**Table of work function and density of states near the Fermi level for films that contain niobium**

All 12 films that contain niobium in the table were calculated in CP2K with optB88-vdW, and the work function and density of states near the Fermi level given are the resulting values. The crystal structures were relaxed beforehand with r2SCAN.

| crystal | crystal structure | film | work function (eV) | DOS within 0.2 eV of the Fermi level (states/eV per atom) |
|---|---|---|---|---|
| Nb8Au(100) | I4/mmm | 14.5 Å | 4.027 | 1.13 |
| NbRh(110) | P4/mmm | 10.0 Å | 4.547 | 1.01 |
| NbMo3(0001) | R-3m | 3.7 Å | 4.113 | 0.96 |
| NbAlRu2(110) | Heusler | 4.3 Å | 4.929 | 0.86 |
| MgNbPt2(110) | P4/mmm | 4.0 Å | 4.536 | 0.83 |
| Nb2Mo3(001) | C2/m | 13.7 Å | 4.003 | 0.82 |
| NbN(11-20) | WC type | 8.8 Å | 4.416 | 0.57 |
| TiNbN2(001) | I4_1/amd | 10.7 Å | 3.433 | 0.46 |
| HfNb2MoC4(010) | C2/m | 6.3 Å | 4.221 | 0.44 |
| NbC(001) | rock salt | 6.7 Å | 3.991 | 0.40 |
| ZrNbC2(11-20) | R-3m | 9.6 Å | 3.744 | 0.39 |
| Zr2NbCN2(010) | Imm2 | 6.8 Å | 3.175 | 0.30 |

In this set, Zr2NbCN2(010) has the smallest work function, at 3.175 eV, and NbAlRu2(110) the largest work function, at 4.929 eV. A higher density of states near the Fermi level tends to go with a larger work function, although not in every case. Comparing Nb8Au(100) and MgNbPt2(110) shows an exception. The density of states near the Fermi level is higher for Nb8Au(100) (1.13 states/eV per atom) than for MgNbPt2(110) (0.83 states/eV per atom). The work function, however, is smaller for Nb8Au(100) (4.027 eV) than for MgNbPt2(110) (4.536 eV). The same happens with Nb2Mo3(001) and HfNb2MoC4(010): Nb2Mo3(001) has the higher density of states near the Fermi level (0.82 states/eV per atom vs 0.44 states/eV per atom), while its work function (4.003 eV) is smaller than that of HfNb2MoC4(010) (4.221 eV). The mean work function is 3.675 eV for the 3 crystals that contain nitrogen and 4.235 eV for all the others.